This table covers 17 films that contain magnesium. For each crystal it gives electron affinity, minimum direct gap and ionisation energy. The values come from HSE06 calculations run in VASP. The crystal structures were relaxed beforehand with PBE.

```
crystal,crystal structure,film,electron affinity (eV),minimum direct gap (eV),ionisation energy (eV)
MgO(0001),P6_3/mmc,6.3 Å,1.94,4.958,6.67
MgAl2N2(11-20),R-3m,7.6 Å,3.16,1.514,4.32
MgPbSeS(11-20),R3m,6.1 Å,3.59,1.447,4.99
MgGeN2(11-20),P3m1,4.9 Å,4.06,1.925,5.99
MgZnO2(11-20),R-3m,7.6 Å,3.39,2.299,5.69
Mg2TeS(010),Cm,8.7 Å,3.05,3.198,6.25
Mg2GeSe3(11-20),P-3m1,7.9 Å,3.41,1.910,5.33
MgCdTe2(11-20),R3m,9.3 Å,3.47,2.631,6.11
MgSnPb4S6(110),P2/m,3.6 Å,3.33,1.487,4.12
MgCd2O3(11-20),P3m1,8.7 Å,4.25,2.213,6.39
Mg3Bi2(11-20),P-3m1,9.4 Å,3.86,0.465,4.32
Mg2Sn2As3P(11-20),–,"9 Å, P at the surface",4.42,1.164,5.59
Mg2ZnO3(001),Immm,18.1 Å,2.58,2.890,5.47
MgZrN2(11-20),R-3m,9.7 Å,2.18,2.452,4.53
MgPbTeSe(11-20),R3m,8.5 Å,3.33,2.388,5.53
LiMgH3(11-20),R3c,9.9 Å,2.08,4.451,6.10
Mg5Se2S3(11-20),R3m,6.2 Å,2.87,3.845,6.70
```

As a rule, the electron affinity is smaller in crystals whose minimum direct gap is larger. MgCdTe2(11-20) and MgAl2N2(11-20) are an example of an exception. Although the minimum direct gap of MgCdTe2(11-20) is larger, at 2.631 eV against 1.514 eV, its electron affinity is larger, at 3.47 eV against 3.16 eV. Another exception is MgCd2O3(11-20) compared with MgSnPb4S6(110). MgCd2O3(11-20) has the larger minimum direct gap, at 2.213 eV against 1.487 eV. Its electron affinity is nonetheless larger, at 4.25 eV against 3.33 eV.